# Films that contain tellurium: ionisation energy, band gap and electron affinity

The ionisation energy, band gap and electron affinity of 11 films that contain tellurium were calculated with HSE06@PBE in GPAW, and the results are collected in the following table. Prior to these calculations, all structures were relaxed with r2SCAN.

| crystal | crystal structure | film | ionisation energy (eV) | band gap (eV) | electron affinity (eV) |
|---|---|---|---|---|---|
| MgZn2Te3(100) | Imm2 | 4.4 Å | 6.08 | 3.38 | 2.705 |
| YTeCl(11-20) | P6_3mc | 6.4 Å | 5.43 | 2.60 | 2.828 |
| ZnCdTe2(010) | Cm | 4.4 Å | 5.85 | 2.86 | 2.985 |
| NaLaTe2(10-10) | R-3m | 4.0 Å | 4.78 | 1.69 | 3.092 |
| Zn2TeSe(11-20) | P3m1 | 8.4 Å | 6.04 | 2.73 | 3.304 |
| PbTe(001) | rock salt | 12.9 Å | 4.81 | 1.44 | 3.374 |
| ZnCd2Te3(100) | Imm2 | 6.7 Å | 5.70 | 2.29 | 3.417 |
| ZnTe(10-10) | P6_3mc | 7.4 Å | 5.68 | 2.25 | 3.428 |
| ZnCd2TeSe2(11-20) | P3m1 | 6.6 Å | 6.04 | 2.27 | 3.764 |
| MgHg2Te3(100) | I-4m2 | 6.9 Å | 5.48 | 1.69 | 3.791 |
| GeTe(11-20) | R3m | 4.2 Å | 4.89 | 1.03 | 3.863 |

Band gap and electron affinity are negatively correlated in this set: crystals whose band gap is larger mostly have a smaller electron affinity. This does not apply to every pair. ZnCd2Te3(100) has a larger band gap than NaLaTe2(10-10) (2.29 eV and 1.69 eV) and nevertheless a larger electron affinity (3.417 eV and 3.092 eV). No crystal in the table exceeds the electron affinity of GeTe(11-20) (3.863 eV), and none falls below that of MgZn2Te3(100) (2.705 eV).